## Data set: net spin moment per atom and formation energy of crystals that contain zinc

What follows is a table of net spin moment per atom and formation energy for 8 crystals that contain zinc, computed with Quantum ESPRESSO 7.5 at the PBE level. The column with the mean atomic mass is taken from the formula of each crystal rather than from the calculations.

<table>
<tr><th>crystal</th><th>net moment per atom (μB)</th><th>formation energy (eV/atom)</th><th>mean atomic mass (u)</th></tr>
<tr><td>Mn4Zn3Au (P4/mmm)</td><td>1.7</td><td>0.052</td><td>76.61</td></tr>
<tr><td>Mn2ZnCdS4 (Pm)</td><td>1.2</td><td>-0.633</td><td>51.99</td></tr>
<tr><td>Mn2ZnCdSe4 (Pm)</td><td>1.2</td><td>-0.523</td><td>75.44</td></tr>
<tr><td>Mn2ZnCdTe4 (Pm)</td><td>1.2</td><td>-0.267</td><td>99.76</td></tr>
<tr><td>ZnCr2Se4 (spinel)</td><td>0.9</td><td>-0.592</td><td>69.32</td></tr>
<tr><td>MnZnF4 (Cmmm)</td><td>0.8</td><td>-2.330</td><td>32.72</td></tr>
<tr><td>Zn5CuO6 (P-4m2)</td><td>0.1</td><td>-1.222</td><td>40.54</td></tr>
<tr><td>Na2MnZnSb2 (P-4m2)</td><td>0.0</td><td>-0.277</td><td>68.30</td></tr>
</table>

As a rule, though not without exceptions, the crystals whose net spin moment per atom is larger are also those whose mean atomic mass is higher. One departure from this trend is Mn2ZnCdS4: its net spin moment per atom of 1.2 μB is larger than that of ZnCr2Se4 (0.9 μB), yet its mean atomic mass, 51.99 u, is lower than the 69.32 u of ZnCr2Se4. Of all entries, Mn4Zn3Au has the largest net spin moment per atom, at 1.7 μB, while Na2MnZnSb2 has the smallest net spin moment per atom, at 0.0 μB.